Calculations with WC in FLEUR gave the net spin moment per atom, density of states near the Fermi level and degree of spin polarisation near the Fermi level listed here. The table holds 14 crystals of three elements. The atomic positions and cells were first relaxed with PBEsol.

| crystal | structure | net moment per atom (μB) | DOS within 0.2 eV of the Fermi level (states/eV per atom) | degree of spin polarisation (%) |
|---|---|---|---|---|
| FeCoB2 | Pmc2_1 | 0.251 | 0.6 | 61.8 |
| MnNi2Sn | Heusler | 0.982 | 0.7 | 28.0 |
| Mn2AlAu | Pmmm | 1.470 | 0.8 | 44.0 |
| LaMn2Ni3 | P6/mmm | 1.216 | 0.8 | 11.8 |
| AlCoRu | Cmcm | 0.617 | 0.9 | 14.1 |
| FeAuPt2 | P4/mmm | 0.992 | 1.0 | 64.1 |
| CoCuAu2 | C2/m | 0.432 | 1.0 | 71.6 |
| FeCoCu | P3m1 | 1.154 | 1.1 | 29.9 |
| CoNi2Pd | R3m | 0.816 | 1.3 | 70.6 |
| Co3Ni2Ru | Pmmm | 0.946 | 1.3 | 29.6 |
| Mn2Co2N | P4/mmm | 1.167 | 1.4 | 13.5 |
| Co6HgSn | R-3m | 1.049 | 1.4 | 69.9 |
| AlNi2Ru | Heusler | 0.227 | 1.5 | 43.1 |
| Eu2AlPd2 | Fdd2 | 2.784 | 1.6 | 66.6 |

Eu2AlPd2 has the largest net spin moment per atom, at 2.784 μB. AlNi2Ru has the smallest, at 0.227 μB. Degree of spin polarisation near the Fermi level does not tell us much about net spin moment per atom here. There is no clear pattern.